The table below collects the maximum lasting d-shell moment and Sommerfeld coefficient for 14 crystals that contain cobalt, computed with PBEsol+DMFT in w2dynamics 1.1.5 on the bands of Quantum ESPRESSO 7.5. Before any of these calculations, the crystal structures had been relaxed with r2SCAN, which is another method. DMFT describes the paramagnet at 600 K. One column doesn't come from the calculations at all. The mean atomic mass follows directly from each formula.

```json
[
  {"crystal": "Nb6CoRh", "structure": "Pm-3", "mean atomic mass (u)": 90, "max. lasting moment of a d shell (μB)": 0.3, "Sommerfeld coefficient γ (mJ/(K²·mol of atoms))": 2.434},
  {"crystal": "Co2C", "structure": "Pnnm", "mean atomic mass (u)": 43, "max. lasting moment of a d shell (μB)": 0.2, "Sommerfeld coefficient γ (mJ/(K²·mol of atoms))": 3.208},
  {"crystal": "TiCo3", "structure": "Cu3Au type", "mean atomic mass (u)": 56, "max. lasting moment of a d shell (μB)": 0.4, "Sommerfeld coefficient γ (mJ/(K²·mol of atoms))": 6.174},
  {"crystal": "Al3CoNiRu", "structure": "P3m1", "mean atomic mass (u)": 50, "max. lasting moment of a d shell (μB)": 0.2, "Sommerfeld coefficient γ (mJ/(K²·mol of atoms))": 1.548},
  {"crystal": "Al7Co3Ni2Pt2", "structure": "P2/m", "mean atomic mass (u)": 62, "max. lasting moment of a d shell (μB)": 0.4, "Sommerfeld coefficient γ (mJ/(K²·mol of atoms))": 2.547},
  {"crystal": "SrCaCo8Sn4", "structure": "I422", "mean atomic mass (u)": 77, "max. lasting moment of a d shell (μB)": 0.7, "Sommerfeld coefficient γ (mJ/(K²·mol of atoms))": 10.923},
  {"crystal": "Co2NiPt5", "structure": "I4/mmm", "mean atomic mass (u)": 144, "max. lasting moment of a d shell (μB)": 1.6, "Sommerfeld coefficient γ (mJ/(K²·mol of atoms))": 21.371},
  {"crystal": "Co7Pt", "structure": "Fm-3m", "mean atomic mass (u)": 76, "max. lasting moment of a d shell (μB)": 1.1, "Sommerfeld coefficient γ (mJ/(K²·mol of atoms))": 18.165},
  {"crystal": "Ti2Co3PtIr2", "structure": "C2/m", "mean atomic mass (u)": 107, "max. lasting moment of a d shell (μB)": 0.4, "Sommerfeld coefficient γ (mJ/(K²·mol of atoms))": 3.345},
  {"crystal": "CoGe2", "structure": "I4/mcm", "mean atomic mass (u)": 68, "max. lasting moment of a d shell (μB)": 0.1, "Sommerfeld coefficient γ (mJ/(K²·mol of atoms))": 1.331},
  {"crystal": "NbCo6Mo", "structure": "P4/mmm", "mean atomic mass (u)": 68, "max. lasting moment of a d shell (μB)": 0.5, "Sommerfeld coefficient γ (mJ/(K²·mol of atoms))": 7.120},
  {"crystal": "CoPtH6", "structure": "R-3", "mean atomic mass (u)": 33, "max. lasting moment of a d shell (μB)": 0.5, "Sommerfeld coefficient γ (mJ/(K²·mol of atoms))": 2.029},
  {"crystal": "Co2NiCuSn4", "structure": "C2/m", "mean atomic mass (u)": 89, "max. lasting moment of a d shell (μB)": 0.2, "Sommerfeld coefficient γ (mJ/(K²·mol of atoms))": 1.898},
  {"crystal": "CoPb2", "structure": "I4/mcm", "mean atomic mass (u)": 158, "max. lasting moment of a d shell (μB)": 0.5, "Sommerfeld coefficient γ (mJ/(K²·mol of atoms))": 2.898}
]
```

Nothing in the table has a Sommerfeld coefficient above that of Co2NiPt5, 21.371 mJ/(K²·mol of atoms), or below that of CoGe2, 1.331 mJ/(K²·mol of atoms). As a rough rule in this table, a larger maximum lasting d-shell moment goes along with a larger Sommerfeld coefficient, with some exceptions. Not every pair fits. With 0.5 μB, CoPtH6 has a larger maximum lasting d-shell moment than Co2C (0.2 μB), and still its Sommerfeld coefficient of 2.029 mJ/(K²·mol of atoms) is smaller than that of Co2C, 3.208 mJ/(K²·mol of atoms).

Calculations like these do not tell us whether every one of these crystals can actually be made, and some exist only on paper.